Calculated electron affinity and ionisation energy for films that contain tin

This table holds calculated electron affinity and ionisation energy for 17 films that contain tin. The calculations used PBE and were run in CP2K 2026.2. The geometries come from a prior relaxation carried out with PBEsol.

| crystal | crystal structure | film | electron affinity (eV) | ionisation energy (eV) |
|---|---|---|---|---|
| Si2Ge3Sn(010) | Cm | 4.0 Å, H-capped | 2.67 | 4.689 |
| Ge2Sn2H(0001) | – | 14 Å, H-capped, H at the surface | 4.47 | 4.529 |
| CuAgSnSe3(010) | Cm | 8.3 Å | 5.00 | 5.125 |
| Sn4PbSe5(110) | I4/mmm | 6.0 Å | 3.33 | 3.960 |
| SiGe2Sn(11-20) | R3m | 4.1 Å, H-capped | 3.07 | 5.037 |
| Sn2Pb3Te4Se(100) | I4mm | 4.5 Å | 3.64 | 4.617 |
| GeSnTeSe(010) | Cm | 6.3 Å | 4.06 | 4.568 |
| Mg2SnS3(010) | Immm | 8.2 Å | 3.45 | 4.582 |
| OsSnS(100) | Pmn2_1 | 6.1 Å | 4.19 | 4.329 |
| SiSn(100) | Pmma | 6.4 Å, H-capped | 3.85 | 3.870 |
| Sn3N4(0001) | P6_3/m | 8.6 Å | 5.76 | 5.807 |
| IrSnO4(110) | I4_1md | 9.3 Å | 6.22 | 6.318 |
| Ge2SnC3(010) | Imm2 | 10.0 Å, H-capped | 2.34 | 4.286 |
| Si3Sn(11-20) | P3m1 | 8.0 Å, H-capped | 3.11 | 4.815 |
| SnPb4Se5(100) | I4/mmm | 8.6 Å | 3.71 | 4.499 |
| Sr2HfSnO6(100) | I4/m | 8.5 Å | 3.64 | 6.049 |
| CdSnSb2(11-20) | R3m | 9.3 Å | 4.43 | 4.519 |

The electron affinity is largest for IrSnO4(110) (6.22 eV) and smallest for Ge2SnC3(010) (2.34 eV). Knowing the electron affinity of a crystal in this set says little about its ionisation energy.

Although SnPb4Se5(100) and Sr2HfSnO6(100) match closely in electron affinity (3.71 eV against 3.64 eV), their ionisation energy is clearly different (4.499 eV against 6.049 eV). Crystals that contain silicon (4 of them) average 3.17 eV in electron affinity, while the others average 4.17 eV.